This table summarises the bulk modulus, formation energy, Poisson's ratio and Young's modulus of 9 crystals that contain oxygen. Each value comes from a SevenNet-0 calculation run in SevenNet 0.13.0.

\begin{tabular}{lrrrr}
\hline
crystal & bulk modulus (GPa) & formation energy (eV/atom) & Poisson's ratio & Young's modulus (GPa) \\
\hline
LaAlO3 (R-3c) & 173 & -3.344 & 0.34 & 161 \\
BaHf2PbO6 (P4/mmm) & 165 & -2.998 & 0.28 & 222 \\
ThSn2O6 (P-31m) & 150 & -2.379 & 0.33 & 152 \\
Si2N2O (Cmc2\_1) & 138 & -1.688 & 0.23 & 221 \\
Sr2ZrPbO6 (C2/m) & 124 & -2.505 & 0.30 & 150 \\
Ba3NbSn2O9 (P-3m1) & 105 & -2.431 & 0.23 & 171 \\
Ba3SrCa2O6 (P-62m) & 74 & -2.591 & 0.32 & 78 \\
BaSrO4 (Amm2) & 49 & -1.845 & 0.40 & 30 \\
Si3SnO8 (C2) & 12 & -2.465 & -0.11 & 43 \\
\hline
\end{tabular}

Crystals with a higher Young's modulus generally have a higher bulk modulus as well, although the trend is not without exceptions. The tendency does not hold for Si2N2O and LaAlO3. The Young's modulus is 221 GPa for Si2N2O and 161 GPa for LaAlO3, while the bulk modulus is 138 GPa and 173 GPa respectively, so the bulk modulus of Si2N2O is lower. Ba3NbSn2O9 and ThSn2O6 provide a further counter-example. The Young's modulus is higher for Ba3NbSn2O9 than for ThSn2O6, at 171 GPa and 152 GPa respectively, whereas the bulk modulus of Ba3NbSn2O9 (105 GPa) is lower than that of ThSn2O6 (150 GPa). Of the crystals listed, LaAlO3 has the highest bulk modulus (173 GPa) and Si3SnO8 the lowest (12 GPa).